# Calculated maximum shift of a host atom, defect formation energy and outward shift of the neighbours of scandium vacancies in crystals that contain aluminium

We calculated the maximum shift of a host atom, defect formation energy and outward shift of the neighbours of 16 scandium vacancies in crystals that contain aluminium with PET-OMat-S in UPET. The table collects the results.

```
crystal      crystal structure                                                                                defect  max. shift of a host atom (Å)  defect formation energy (eV)  mean outward shift of neighbours (Å)
Sc5Al3N8                  Cmm2                                            Sc vacancy (site 3 of 4), cell of 31 atoms                          0.118                          8.81                                  0.08
Sc2AlN3                  P-3m1                                            Sc vacancy (site 3 of 3), cell of 47 atoms                          0.106                          9.05                                  0.11
ScAlInN3                  P3m1                                                          Sc vacancy, cell of 23 atoms                          0.122                          8.27                                  0.11
Sc3AlInN5                  R3m                                            Sc vacancy (site 3 of 3), cell of 29 atoms                          0.156                          8.70                                  0.14
ScAl2N3                   P3m1                                                          Sc vacancy, cell of 23 atoms                          0.211                          8.95                                  0.15
ScAl3               Cu3Au type                                                          Sc vacancy, cell of 31 atoms                          0.069                          2.41                                 -0.07
ScAl2InN4                  I-4                                                          Sc vacancy, cell of 31 atoms                          0.302                          8.53                                  0.30
ScAl2GaO6                   R3                                                          Sc vacancy, cell of 39 atoms                          0.229                         12.27                                  0.16
Sc3AlIn2N6                P31m                                                          Sc vacancy, cell of 35 atoms                          0.302                          9.81                                  0.18
Sc6AlInN8                 P2/m                                            Sc vacancy (site 1 of 4), cell of 31 atoms                          0.132                          9.13                                  0.13
YSc2Al2InN6                 P1                                            Sc vacancy (site 2 of 2), cell of 35 atoms                          0.492                          9.03                                  0.29
ScAlN2                  P4/mmm                                                          Sc vacancy, cell of 63 atoms                          0.265                          8.67                                  0.04
Sc7AlN8                   P2/m                                            Sc vacancy (site 2 of 5), cell of 31 atoms                          0.124                          9.35                                  0.12
ScAlTeC                    R3m                                                          Sc vacancy, cell of 27 atoms                          0.588                          5.88                                  0.58
Y2ScAlN4                   R3m                                            Sc vacancy (site 2 of 2), cell of 47 atoms                          0.196                          8.52                                  0.18
Sc3AlN4                   Pmmm  Sc vacancy (site 1 of 2), +0.75% biaxial strain in the (100) plane, cell of 31 atoms                          0.120                          9.09                                  0.08
```

As a tendency, a larger outward shift of the neighbours is found together with a larger maximum shift of a host atom. The Sc vacancy in ScAlN2 runs against this tendency: its maximum shift of a host atom is larger than that of the Sc vacancy in Sc6AlInN8 (0.265 Å vs. 0.132 Å), but its outward shift of the neighbours is smaller (0.04 Å vs. 0.13 Å). Energies are reported for neutral defects, taking the pure elements as the source and sink of atoms.